Computed values of distance to the site's neighbours and change in volume per atom for point defects in crystals that contain silicon

The table lists the distance to the site's neighbours and change in volume per atom of 10 point defects in crystals that contain silicon, all calculated with r2SCAN+D3(BJ)-ATM in the unnamed code.

| crystal | crystal structure | defect | mean distance to neighbours (Å) | change in volume (%) |
|---|---|---|---|---|
| ScZnSi | P-6m2 | 25% Ti | 2.8425 | -3.338 |
| InSiTe3 | P-31m | S-doped, cell of 30 atoms | 2.1364 | -1.427 |
| SiC | R3m | 3.12% Cu | 1.9973 | 0.417 |
| ZnAg2SiO4 | Pc | Ga-doped, cell of 32 atoms | 1.8387 | 0.618 |
| HfPtSi | Pnma | 12.5% Au | 2.5430 | 0.638 |
| Ag2HgSiS4 | I-42m | In-doped, cell of 32 atoms | 2.6145 | 0.892 |
| SiO2 | P4_2/mnm | Zn-doped, cell of 24 atoms | 1.9328 | 3.901 |
| Si2GeSnC2 | Imm2 | Sb-doped, cell of 30 atoms | 2.1144 | 3.921 |
| In2Si2O7 | Fd-3m | Sb-doped, cell of 44 atoms | 1.9601 | 4.164 |
| Si7SnC8 | F-43m | 12.5% As | 2.2559 | 9.162 |

Sorting the crystals by change in volume per atom did not bring the distances to the site's neighbours into any clear order. Of the crystals in the table, 3 contain carbon. Their change in volume per atom averaged 4.500 %, whereas the others averaged 0.778 %. Of the crystals in the table, Si7SnC8 with 12.5% As had the largest change in volume per atom, at 9.162 %, and ScZnSi with 25% Ti the smallest, at -3.338 %.